**Debye temperature and volume per atom in crystals that contain aluminium**

Using SevenNet and SevenNet-0, I worked out the Debye temperature and volume per atom of 10 crystals that contain aluminium. The results are gathered in the table.

```
crystal,elastic Debye temperature (K),volume per atom (Å³)
Hf2AlN (R-3m),295.24,15.925
Al2GaAs3 (P3m1),322.01,23.591
Al3Ga2P4N (Cm),416.93,18.537
Al2GaInO6 (Pm),430.74,11.113
Al10GaInP6N6 (P1),447.24,15.483
Y2Al2GaInN6 (P1),462.54,13.870
Al2In2SiO8 (C2/m),523.11,11.327
AlCo3C (Pm-3m),524.14,10.314
Sc6Al3Ga2BN12 (P31m),555.25,12.230
AlB4N5 (R3m),1284.79,6.821
```

If I sort the table by Debye temperature, AlB4N5 comes out on top at 1284.79 K and Hf2AlN at the bottom at 295.24 K. As a rule of thumb, the Debye temperature and the volume per atom pull in opposite directions here: where the Debye temperature is higher, the volume per atom tends to be smaller. The tendency does not hold for Y2Al2GaInN6 compared with Al2GaInO6. Although the Debye temperature of Y2Al2GaInN6 is higher (462.54 K against 430.74 K), its volume per atom, 13.870 Å³, is larger than the 11.113 Å³ of Al2GaInO6.